Log entry: minimum direct gaps of crystals that contain magnesium

This entry collects minimum direct gaps of 11 crystals that contain magnesium. We calculated everything with PBE0@PBE, using GPAW. The structures used here were relaxed with PBEsol first. For the mean atomic mass, the formula is all we need, so it isn't a result of the calculations.

| crystal | mean atomic mass (u) | minimum direct gap (eV) |
|---|---|---|
| MgZnTeSe (R3m) | 74 | 3.170 |
| MgAl3GaCdO8 (R3m) | 30 | 5.536 |
| Mg2SnO4 (Pbam) | 33 | 5.383 |
| CsKMgTe2 (P-4m2) | 90 | 3.064 |
| MgCdS2 (R3m) | 50 | 3.616 |
| MgGa2O4 (spinel) | 33 | 5.788 |
| MgZn2O3 (Imm2) | 34 | 3.983 |
| MgAlGa3CdO8 (R3m) | 36 | 4.904 |
| MgZn4CdTe6 (C2) | 97 | 2.837 |
| Mg2ZnCdO4 (P3m1) | 36 | 3.148 |
| MgZnO2 (P-6m2) | 30 | 4.599 |

MgGa2O4 comes out with the largest minimum direct gap, 5.788 eV. The smallest minimum direct gap belongs to MgZn4CdTe6, at 2.837 eV. Roughly speaking, mean atomic mass runs against minimum direct gap: a larger minimum direct gap mostly goes with a lower mean atomic mass. Compare Mg2SnO4 with MgZnO2: minimum direct gap is 5.383 eV and 4.599 eV, mean atomic mass is 33 u and 30 u. So Mg2SnO4 has the larger minimum direct gap but the higher mean atomic mass.